For 8 crystals that contain tellurium, the maximum atomic spin moments were calculated with HSEsol, using VASP 6.6.1. The results are collected in the table that follows. Before these calculations, the structures were relaxed with a different method, PBE. Mean atomic masses follow from the chemical formulas and are therefore not computed quantities.

<table>
<tr><th>crystal</th><th>structure</th><th>max. spin moment of an atom (μB)</th><th>mean atomic mass (u)</th></tr>
<tr><td>Ce2TeO2</td><td>I4/mmm</td><td>0.97</td><td>88.0</td></tr>
<tr><td>CsCrAs2Te7</td><td>C2</td><td>3.34</td><td>111.6</td></tr>
<tr><td>CrTe</td><td>rock salt</td><td>3.92</td><td>89.8</td></tr>
<tr><td>Mn2ZnTe3</td><td>P-3m1</td><td>4.43</td><td>93.0</td></tr>
<tr><td>MnTe</td><td>rock salt</td><td>4.53</td><td>91.3</td></tr>
<tr><td>CsCrAsPTe7</td><td>P1</td><td>3.31</td><td>107.6</td></tr>
<tr><td>Li2FeTe2</td><td>P-4m2</td><td>3.59</td><td>65.0</td></tr>
<tr><td>Mn2CdTe3</td><td>P-3m1</td><td>4.45</td><td>100.8</td></tr>
</table>

Knowing the maximum atomic spin moment of one of these crystals says little about its mean atomic mass. The maximum atomic spin moment ranges from 0.97 μB for Ce2TeO2 to 4.53 μB for MnTe.